The mean nearest-neighbour distance and surface energy of films with (11-20) faces that contain nitrogen

Calculations with PET-OMat-S in UPET give the mean nearest-neighbour distance and surface energy of the 15 films with (11-20) faces that contain nitrogen listed in the table below.

| crystal | crystal structure | film | mean nearest-neighbour distance (Å) | surface energy (J/m²) |
|---|---|---|---|---|
| HfNbN2(11-20) | P-3m1 | 7.5 Å | 2.13 | 2.1 |
| GaInAsN(11-20) | R3m | 3.6 Å | 2.11 | 0.0 |
| NaGeN(11-20) | P6_3mc | 9.3 Å | 2.08 | 0.7 |
| GaInN2(11-20) | P3m1 | 6.7 Å | 1.96 | 1.2 |
| MoN(11-20) | P6_3/mmc | 7.0 Å | 2.10 | 2.1 |
| ScGaInN3(11-20) | P3m1 | 6.3 Å | 2.04 | 1.5 |
| TaN(11-20) | WC type | 10.3 Å | 2.17 | 2.6 |
| HfWN2(11-20) | P-6m2 | 7.3 Å | 2.11 | 2.0 |
| GaAlN2(11-20) | R3m | 4.7 Å | 1.85 | 2.1 |
| AlGaAsN(11-20) | R3m | 3.5 Å | 1.99 | 0.1 |
| AlWCN(11-20) | P3m1 | 9.4 Å | 1.92 | 1.6 |
| InAlN2(11-20) | P3m1 | 9.9 Å | 1.93 | 1.3 |
| Zr2CN(11-20) | R-3m | 4.9 Å | 2.24 | 3.0 |
| GaAl3N4(11-20) | P3m1 | 6.3 Å | 1.84 | 2.1 |
| AlWN2(11-20) | P3m1 | 6.0 Å | 1.88 | 1.6 |

For the crystals at hand, the surface energy does not follow the mean nearest-neighbour distance in any recognisable way. Of all the crystals in the table, Zr2CN(11-20) has the largest mean nearest-neighbour distance, 2.24 Å, and GaAl3N4(11-20) the smallest, 1.84 Å. For GaInAsN(11-20) the mean nearest-neighbour distance is 2.11 Å, for MoN(11-20) it is 2.10 Å, hardly different. The surface energy of the two, 0.0 J/m² and 2.1 J/m², differs clearly.